### Overview of crystals of space group R3 with calculated Poisson's ratio and minimum optical phonon frequency

Below are 16 crystals of space group R3, each with its Poisson's ratio and minimum optical phonon frequency as calculated with PBE in VASP 6.6.1.

\begin{tabular}{lrr}
\hline
crystal & Poisson's ratio & min. optical phonon at Γ (cm⁻¹) \\
\hline
Al3GaO6 & 0.2586 & 204 \\
Al5GaN6 & 0.2432 & 199 \\
Mg2ZrGeO6 & 0.2850 & 197 \\
Li2NbAsO6 & 0.3108 & 152 \\
Li2HfWO6 & 0.2193 & 140 \\
LuAlGa2O6 & 0.3039 & 133 \\
ScGaIn2O6 & 0.3226 & 131 \\
AlIn3O6 & 0.3071 & 128 \\
ScIn3O6 & 0.3218 & 126 \\
Lu2AlGaO6 & 0.2720 & 124 \\
ScGa2BiO6 & 0.3089 & 120 \\
LaYAlGaO6 & 0.2705 & 104 \\
Zr3Si3N8 & 0.3329 & 101 \\
Hf3Si3N8 & 0.3330 & 78 \\
Ti2GaCuO6 & 0.3454 & 62 \\
GaIn3S6 & 0.3603 & 58 \\
\hline
\end{tabular}

Of all entries, Al3GaO6 reaches the highest minimum optical phonon frequency (204 cm⁻¹), while GaIn3S6 shows the lowest (58 cm⁻¹). The table shows a tendency for the Poisson's ratio to decrease as the minimum optical phonon frequency increases. Li2NbAsO6 departs from this tendency: its minimum optical phonon frequency is higher than that of LaYAlGaO6 (152 cm⁻¹ against 104 cm⁻¹), yet its Poisson's ratio is higher (0.3108 against 0.2705). ScGaIn2O6 and Lu2AlGaO6 also depart from the tendency: ScGaIn2O6 has the higher minimum optical phonon frequency (131 cm⁻¹ against 124 cm⁻¹), yet its Poisson's ratio is higher (0.3226 against 0.2720).